# Crystals of two elements: Fermi velocity, density, volume per atom and density of states near the Fermi level

This entry collects 8 crystals of two elements. For each one, the Fermi velocity, density, volume per atom and density of states near the Fermi level were calculated with WC, and the runs were done in Quantum ESPRESSO.

```json
[
  {"crystal": "CoO", "structure": "P4_2/mmc", "mean Fermi velocity (×10⁵ m/s)": 1.646, "density (g/cm³)": 6.7, "volume per atom (Å³)": 9.226, "DOS within 0.2 eV of the Fermi level (states/eV per atom)": 1.1},
  {"crystal": "CoNi", "structure": "P4/mmm", "mean Fermi velocity (×10⁵ m/s)": 3.423, "density (g/cm³)": 9.4, "volume per atom (Å³)": 10.442, "DOS within 0.2 eV of the Fermi level (states/eV per atom)": 1.1},
  {"crystal": "TiN", "structure": "zinc blende", "mean Fermi velocity (×10⁵ m/s)": 5.138, "density (g/cm³)": 4.3, "volume per atom (Å³)": 11.835, "DOS within 0.2 eV of the Fermi level (states/eV per atom)": 0.4},
  {"crystal": "CoSi2", "structure": "fluorite", "mean Fermi velocity (×10⁵ m/s)": 7.537, "density (g/cm³)": 5.1, "volume per atom (Å³)": 12.560, "DOS within 0.2 eV of the Fermi level (states/eV per atom)": 0.3},
  {"crystal": "LiAl", "structure": "Fd-3m", "mean Fermi velocity (×10⁵ m/s)": 5.520, "density (g/cm³)": 1.8, "volume per atom (Å³)": 15.836, "DOS within 0.2 eV of the Fermi level (states/eV per atom)": 0.2},
  {"crystal": "ZrRu", "structure": "CsCl type", "mean Fermi velocity (×10⁵ m/s)": 6.894, "density (g/cm³)": 9.4, "volume per atom (Å³)": 16.964, "DOS within 0.2 eV of the Fermi level (states/eV per atom)": 0.3},
  {"crystal": "AlMo2", "structure": "fluorite", "mean Fermi velocity (×10⁵ m/s)": 3.446, "density (g/cm³)": 7.0, "volume per atom (Å³)": 17.209, "DOS within 0.2 eV of the Fermi level (states/eV per atom)": 1.2},
  {"crystal": "SnP", "structure": "rock salt", "mean Fermi velocity (×10⁵ m/s)": 14.289, "density (g/cm³)": 5.9, "volume per atom (Å³)": 21.091, "DOS within 0.2 eV of the Fermi level (states/eV per atom)": 0.3}
]
```

The largest volume per atom in the table belongs to SnP, at 21.091 Å³. At the other end, CoO has the smallest volume per atom, at 9.226 Å³. By and large, the volume per atom and the Fermi velocity rise together here: where the volume per atom is larger, the Fermi velocity is usually higher too.

There are exceptions, AlMo2 among them. Its volume per atom (17.209 Å³) is larger than that of CoSi2 (12.560 Å³), while its Fermi velocity (3.446 ×10⁵ m/s) is lower than that of CoSi2 (7.537 ×10⁵ m/s). For the 3 entries that contain cobalt, the volume per atom averages 10.743 Å³. For all other entries the average is 16.587 Å³.